We calculate the minimum direct gap and mean nearest-neighbour distance of 7 crystals that contain copper with RPBE, using SIESTA 5.4.2, and collect the results in the table below. Unlike the other values, the mean atomic mass follows directly from the formula.

| crystal | structure | minimum direct gap (eV) | mean atomic mass (u) | mean nearest-neighbour distance (Å) |
|---|---|---|---|---|
| Cu2ZnSnS4 | I-4 | 0.1 | 54.93 | 2.391 |
| Li5CuSO2 | P4/mmm | 2.6 | 18.03 | 2.027 |
| ScAlCu2O4 | P-3m1 | 2.2 | 32.88 | 1.931 |
| TaNbCu2O6 | R3 | 0.8 | 49.69 | 1.983 |
| NaCuO | I4/mmm | 1.4 | 34.18 | 2.066 |
| GaCuSeS | Cc | 0.4 | 61.08 | 2.387 |
| LiCo2CuO4 | C2/m | 0.6 | 31.54 | 1.882 |

As a rule, where the minimum direct gap is larger, the mean atomic mass is lower. Compare NaCuO with LiCo2CuO4: NaCuO has the larger minimum direct gap, 1.4 eV against 0.6 eV, while its mean atomic mass of 34.18 u is higher than the 31.54 u of LiCo2CuO4. Li5CuSO2 shows the largest minimum direct gap in the table, at 2.6 eV, while Cu2ZnSnS4 has the smallest, at 0.1 eV.